In the following table, 11 point defects in crystals that contain tellurium are compared by their distance to the site's neighbours and change in volume per atom, each value calculated with PET-OMAD-S in UPET.

| crystal | crystal structure | defect | mean distance to neighbours (Å) | change in volume (%) |
|---|---|---|---|---|
| Cd4Te2SeS | Pmm2 | 25% Ag | 2.6512 | −3.53 |
| Ta2Ag2Te3S3 | Amm2 | Zn-doped, cell of 30 atoms | 2.4100 | −0.59 |
| PdTe | NiAs type | P-doped, cell of 32 atoms | 2.4914 | −1.62 |
| Pb4TeSe3 | Cmmm | Sb-doped, cell of 32 atoms | 3.0801 | −0.40 |
| HgCdTe2 | Cm | In-doped, cell of 36 atoms | 2.8269 | 0.53 |
| AlAuTe2 | R3m | Pb-doped, cell of 28 atoms | 3.1086 | 1.11 |
| TaAu3Te2S2 | Cmm2 | 12.5% Bi, −0.8% biaxial strain in the (010) plane | 2.8016 | −0.11 |
| MgCd2Te2S | Imm2 | 25% Al, +2% biaxial strain in the (100) plane | 2.4991 | −1.20 |
| ZnCdTe2 | P3m1 | Cu-doped, cell of 36 atoms | 2.5493 | −1.96 |
| SnTe | I4/mmm | Pb-doped, +1% biaxial strain in the (001) plane, cell of 32 atoms | 3.1979 | 0.18 |
| ZnHg2Te3 | Imm2 | Cd-doped, cell of 30 atoms | 2.8089 | 1.34 |

Cd-doped ZnHg2Te3 has the largest change in volume per atom in the table, 1.34 %, and Cd4Te2SeS with 25% Ag the smallest change in volume per atom, −3.53 %. In most cases, a crystal with a larger distance to the site's neighbours also has a larger change in volume per atom.

Cd4Te2SeS with 25% Ag and Zn-doped Ta2Ag2Te3S3 run against this tendency: the distance to the site's neighbours of Cd4Te2SeS with 25% Ag is larger (2.6512 Å against 2.4100 Å), yet its change in volume per atom is smaller (−3.53 % against −0.59 %). In the comparison of Pb-doped SnTe with Cd-doped ZnHg2Te3, the tendency is broken once more. Here Pb-doped SnTe has the larger distance to the site's neighbours of the two, at 3.1979 Å against 2.8089 Å, whereas its change in volume per atom of 0.18 % is smaller than the 1.34 % of Cd-doped ZnHg2Te3. A mean change in volume per atom of −1.54 % is found for the 4 crystals that contain cadmium, compared with −0.01 % for the others.